### Table of minimum optical phonon frequency and lattice parameter a for crystals of space group Ccce

Listed are 6 crystals of space group Ccce with their minimum optical phonon frequency and lattice parameter a, as calculated with PET-OMAD-S in UPET.

| crystal | min. optical phonon at Γ (cm⁻¹) | a (Å) |
|---|---|---|
| La2WO6 | 33.7 | 5.865 |
| ZnAl4 | 32.3 | 5.548 |
| In4Cu | 27.4 | 6.174 |
| PtPb4 | 27.3 | 6.700 |
| In4Au | 24.2 | 6.341 |
| AuBi4 | 19.8 | 6.717 |

Crystals with a larger lattice parameter a generally have a lower minimum optical phonon frequency. The tendency does not hold for La2WO6 and ZnAl4: the lattice parameter a of La2WO6 is larger (5.865 Å against 5.548 Å), while its minimum optical phonon frequency is higher (33.7 cm⁻¹ against 32.3 cm⁻¹). ZnAl4 has the smallest lattice parameter a (5.548 Å), and AuBi4 the largest (6.717 Å). The lattice parameter a of PtPb4 (6.700 Å) is close to that of AuBi4 (6.717 Å), while the minimum optical phonon frequency is 27.3 cm⁻¹ and 19.8 cm⁻¹ respectively.